This section looks at 15 point defects in crystals that contain gallium. For each of them, the outward shift of the neighbours and maximum shift of a host atom were calculated with GFN1-xTB, using tblite 0.8.0.

\begin{tabular}{lrrrr}
\hline
crystal & crystal structure & defect & mean outward shift of neighbours (Å) & max. shift of a host atom (Å) \\
\hline
Al2Ga2AsP3 & Amm2 & P-on-As antisite, cell of 32 atoms & -0.046 & 0.052 \\
Al5GaAs6 & Pmm2 & As-on-Al antisite (site 3 of 3), cell of 24 atoms & 0.189 & 0.614 \\
Ga3AlAs4 & Amm2 & As-on-Al antisite, cell of 32 atoms & 0.328 & 0.676 \\
AlGa3As2P2 & R3m & P-on-Ga antisite (next to 3 As and 1 P), cell of 32 atoms & 0.057 & 0.104 \\
Ga3InO6 & Cm & O vacancy (site 6 of 6), cell of 29 atoms & -0.136 & 0.653 \\
GaAlP2 & R3m & Al-on-Ga antisite (site 1 of 2), −2.4\% biaxial strain in the (0001) plane, cell of 32 atoms & -0.055 & 0.056 \\
GaAlAs2 & P-4m2 & As vacancy, cell of 63 atoms & -0.334 & 0.784 \\
AlGa7As8 & Cm & Ga vacancy (site 1 of 5), cell of 31 atoms & -0.119 & 0.173 \\
Al2GaAs3 & Cm & As vacancy (site 3 of 6), cell of 35 atoms & -0.310 & 0.742 \\
Al5GaAs4P2 & Cm & As-on-P antisite, cell of 36 atoms & 0.051 & 0.053 \\
Al5Ga2As7 & C2 & Ga vacancy, cell of 27 atoms & -0.254 & 0.274 \\
AlGa2In2P5 & R3m & P-on-Ga antisite (site 1 of 2), cell of 30 atoms & -0.067 & 0.278 \\
GaAs & zinc blende & As-on-Ga antisite, cell of 32 atoms & 0.170 & 0.170 \\
Al5GaP6 & Cm & Ga-on-Al antisite (site 1 of 5), cell of 36 atoms & 0.060 & 0.070 \\
AlGa2AsP2 & P3m1 & As-on-Ga antisite (next to 3 As and 1 P), cell of 24 atoms & 0.149 & 0.328 \\
\hline
\end{tabular}

Comparing the outward shift of the neighbours with the maximum shift of a host atom does not show a clear pattern in this table. Looking at the outward shift of the neighbours, the two ends of the range are the As-on-Al antisite in Ga3AlAs4 with 0.328 Å and the As vacancy in GaAlAs2 with -0.334 Å.